### Computed longitudinal speed of sound, volume per atom and transverse speed of sound for crystals that contain silicon

The following table gives calculated longitudinal speed of sound, volume per atom and transverse speed of sound for 10 crystals that contain silicon. The calculations used PET-OMat-S and were carried out in UPET. The calculations cover structures regardless of whether they can be made. Some of these crystals exist only on paper.

```
crystal      structure  longitudinal speed of sound (km/s)  volume per atom (Å³)  transverse speed of sound (km/s)
PdPtSi              Pm                                 4.5                  14.7                              1.98
NiPt2IrSi4          Pm                                 5.2                  14.4                              2.74
Si5Sn2C          P-42m                                 5.6                  20.5                              2.84
YFe2ReSi2         Cmmm                                 5.6                  14.9                              3.18
NiIrRu2Si8        P2/m                                 5.9                  14.9                              2.65
CoNiIrSi6         Imm2                                 6.0                  13.9                              2.60
Co3Pd2RuSi3       Amm2                                 6.0                  12.5                              3.02
Si2GeC           P-4m2                                 6.9                  15.4                              3.69
ZrTiSi2         Pmn2_1                                 7.2                  16.4                              4.21
Si5C3            P-43m                                10.6                  12.7                              6.53
```

Sorting by longitudinal speed of sound and by transverse speed of sound gives broadly similar orders, since crystals with a higher longitudinal speed of sound tend to have a higher transverse speed of sound. When CoNiIrSi6 and Si5Sn2C are compared, the tendency is reversed: CoNiIrSi6 has the higher longitudinal speed of sound, 6.0 km/s against 5.6 km/s, yet its transverse speed of sound is lower, 2.60 km/s against 2.84 km/s.

The highest transverse speed of sound in the table belongs to Si5C3, and the lowest transverse speed of sound belongs to PdPtSi. Splitting the table by whether the crystals contain carbon gives a mean transverse speed of sound of 4.35 km/s for those 3 crystals and 2.91 km/s for the rest.